For 10 crystals that contain chromium, maximum atomic spin moment and band gap were calculated with HSE03 using VASP. The results are tabulated below. Structural relaxation preceded these calculations and was done with PBEsol.

```
crystal            max. spin moment of an atom (μB)  band gap (eV)
Zr4Cr3N7 (C2/m)                                3.30          0.000
NbCrO4 (I4_1md)                                2.87          2.979
Cr2CdSe4 (spinel)                              3.14          1.146
MgCr4CoO8 (F-43m)                              2.90          3.774
LiCrO2 (R-3m)                                  2.87          3.802
CrAuTe2 (P-3m1)                                3.66          0.000
CrCuTe2 (P-3m1)                                3.52          0.000
CrAgTe2 (P-3m1)                                3.56          0.000
CrTe (NiAs type)                               3.96          0.000
LiCrTe2 (P-3m1)                                3.39          0.000
```

Along CrCuTe2 3.52 μB, CrAgTe2 3.56 μB, CrAuTe2 3.66 μB, where only one element changes down its group, the maximum atomic spin moment rises at each step. Crystals with a larger band gap mostly have a smaller maximum atomic spin moment. One exception is MgCr4CoO8 compared with NbCrO4: its band gap is larger (3.774 eV against 2.979 eV), but its maximum atomic spin moment is larger (2.90 μB against 2.87 μB).